This table records the outward shift of the neighbours, gap between filled and empty levels and maximum shift of a host atom calculated for 8 tellurium vacancies. VASP 6.6.1 was used with PBEsol throughout.

| crystal | crystal structure | defect | mean outward shift of neighbours (Å) | gap between filled and empty levels (eV) | max. shift of a host atom (Å) |
|---|---|---|---|---|---|
| SnPb4Te3Se2 | R3m | Te vacancy (site 3 of 3), cell of 29 atoms | -0.16 | 0.33 | 0.4 |
| Mg3ZnTe2S2 | Cmm2 | Te vacancy, cell of 31 atoms | -0.33 | 1.49 | 0.8 |
| MgZnCd3Te5 | R3m | Te vacancy (next to 3 Cd and 1 Mg), cell of 29 atoms | -0.34 | 0.97 | 0.8 |
| PdPtTe4 | P2_1/c | Te vacancy (next to 2 Pd, 1 Pt and 1 Te), cell of 23 atoms | 0.01 | 0.00 | 0.2 |
| ScBiSb2Te6 | – | Te vacancy (site 3 of 6), sheet, cell of 19 atoms | -0.06 | 0.30 | 0.7 |
| MgCdTe2 | P3m1 | Te vacancy (next to 3 Cd and 1 Mg), cell of 35 atoms | -0.20 | 1.22 | 1.4 |
| Mg2ZnCdTe4 | P3m1 | Te vacancy (next to 4 Mg), cell of 31 atoms | -0.35 | 1.04 | 0.5 |
| Cu3TeS3Cl | R3m | Te vacancy, cell of 31 atoms | -0.25 | 0.00 | 0.5 |

The maximum shift of a host atom tended to follow the gap between filled and empty levels. Crystals whose gap between filled and empty levels was larger generally showed a larger maximum shift of a host atom. The tendency did not hold for the Te vacancy in SnPb4Te3Se2 and the Te vacancy in Cu3TeS3Cl. The Te vacancy in SnPb4Te3Se2 had a gap between filled and empty levels of 0.33 eV and a maximum shift of a host atom of 0.4 Å, while the Te vacancy in Cu3TeS3Cl had 0.00 eV and 0.5 Å, so the larger gap between filled and empty levels came with the smaller maximum shift of a host atom. A mean gap between filled and empty levels of 1.18 eV was found for the 4 crystals that contain magnesium, compared with 0.16 eV for the remaining ones.